Below are 13 oxygen vacancies. For each, maximum shift of a host atom and defect formation energy were computed with PBE in VASP 6.6.1.

```
crystal    crystal structure                                                                            defect  max. shift of a host atom (Å)  defect formation energy (eV)
KTaO3                 P4/mmm  O vacancy (site 1 of 2), −1% biaxial strain in the (001) plane, cell of 29 atoms                           0.09                         6.077
CuScO2              P6_3/mmc                                                       O vacancy, cell of 31 atoms                           0.36                         5.256
SiCO4                 C222_1                                         O vacancy (site 2 of 2), cell of 23 atoms                           0.44                         4.151
MgZn5O6                 P3m1                                         O vacancy (site 1 of 6), cell of 35 atoms                           0.28                         3.737
BaSrTi2O6               Imm2                                         O vacancy (site 2 of 3), cell of 29 atoms                           0.12                         5.389
HfGeO4                I4_1/a                                                       O vacancy, cell of 23 atoms                           0.35                         3.832
LiTi2BiO6               Pmm2                                        O vacancy (next to 2 Ti), cell of 29 atoms                           0.40                         4.429
SiO2                  Pna2_1                                         O vacancy (site 2 of 2), cell of 23 atoms                           0.58                         0.910
Zr3O                  P6_322                                                       O vacancy, cell of 23 atoms                           0.04                         5.667
TiO2                P4_2/mnm                                                       O vacancy, cell of 23 atoms                           0.39                         4.532
MgH4Cl2O2               C2/m                                                       O vacancy, cell of 35 atoms                           0.66                         3.499
Ti3NbO8                 P2/m                                         O vacancy (site 3 of 4), cell of 23 atoms                           0.25                         5.483
BaTiO3                C222_1                                         O vacancy (site 5 of 5), cell of 29 atoms                           0.26                         4.831
```

The defect formation energy ranges from 0.910 eV for the O vacancy in SiO2 to 6.077 eV for the O vacancy in KTaO3. Where the defect formation energy is higher, the maximum shift of a host atom is mostly smaller. One exception is the O vacancy in LiTi2BiO6. Its defect formation energy is higher than that of the O vacancy in MgZn5O6, 4.429 eV against 3.737 eV. Yet its maximum shift of a host atom is larger, 0.40 Å against 0.28 Å. The energies are for neutral defects, with atoms exchanged with the pure elements.